# Minimum direct gaps in crystals that contain zinc

Listed here are 18 crystals that contain zinc with their minimum direct gaps, as calculated with HSE06 in VASP 6.6.1. The structures used here had been relaxed beforehand with PBE, not with the method of the calculations themselves. Unlike the other columns, the mean atomic mass comes from the formula and not from any calculation.

```
crystal	structure	minimum direct gap (eV)	mean atomic mass (u)
ScZn2CuSe4	I-42m	2.593	69.39
Mg3ZnO4	Pm-3m	4.913	25.29
ZnCd3Sn2Se5S	P3m1	1.512	88.91
ZnHgTeS	P3m1	0.499	106.41
Zn5Te3Se2	I-4m2	1.855	86.76
ZnCdO2	P3m1	1.435	52.45
MgZnO2	R3m	3.079	30.42
ZnSn2SeS2	P3m1	2.485	74.32
HfZnO3	R3c	5.161	58.37
ZnCdHgSe3	P3m1	0.790	102.55
Zn2SeS	P3m1	2.535	60.45
ZnF2	P4_2/mnm	5.977	34.46
ZnSn2S3	P3m1	2.142	66.50
MgZn2O3	Cmc2_1	3.174	33.84
ZnBi2O6	Pmn2_1	0.652	64.37
Zn3Cd4Te7	Imm2	1.500	109.93
MgZn7O8	P3m1	2.545	38.12
MgZn3O4	P-43m	2.928	35.56
```

I see a general tendency for the minimum direct gap to be smaller in crystals whose mean atomic mass is higher. ScZn2CuSe4 has a higher mean atomic mass than ZnCdO2 (69.39 u against 52.45 u), yet its minimum direct gap is larger: 2.593 eV against 1.435 eV. Another case that does not fit is ZnCd3Sn2Se5S compared with ZnBi2O6. With 88.91 u against 64.37 u, ZnCd3Sn2Se5S has the higher mean atomic mass, and still its minimum direct gap of 1.512 eV is larger than the 0.652 eV I obtain for ZnBi2O6. A near match in mean atomic mass (34.46 u for ZnF2, 33.84 u for MgZn2O3) does not bring a match in minimum direct gap, which is 5.977 eV and 3.174 eV respectively.